The table below lists maximum atomic spin moment and gap between filled and empty levels for 7 point defects in crystals that contain oxygen. All values were calculated with r2SCAN+rVV10 in the unnamed plane-wave code. The structures were not relaxed with the method used here. That step was done with r2SCAN.

| crystal | crystal structure | defect | max. spin moment of an atom (μB) | gap between filled and empty levels (eV) |
|---|---|---|---|---|
| Y2TaNbO8 | C2 | N-doped, cell of 24 atoms | 0.6 | 1.2 |
| LuAsO4 | I4_1/amd | As vacancy, cell of 47 atoms | 0.3 | 1.0 |
| CaV2O5 | Pmmn | Cr-doped, cell of 32 atoms | 1.7 | 0.2 |
| LiCr3O8 | Pnnm | Cr vacancy (4-fold site), cell of 47 atoms | 2.3 | 0.1 |
| MnMoO4 | P2/c | Mn-on-Mo antisite, cell of 24 atoms | 3.5 | 0.0 |
| CrReO4 | P-43m | 12.5% N | 3.2 | 0.0 |
| Ba2LaRuO6 | P-1 | Mn-doped, cell of 40 atoms | 2.7 | 0.0 |

Gap between filled and empty levels and maximum atomic spin moment mostly move in opposite directions. Where the gap between filled and empty levels is larger, the maximum atomic spin moment is usually smaller. Compare N-doped Y2TaNbO8 with the As vacancy in LuAsO4. N-doped Y2TaNbO8 has the larger gap between filled and empty levels of the two, 1.2 eV against 1.0 eV. Its maximum atomic spin moment is still larger, 0.6 μB against 0.3 μB.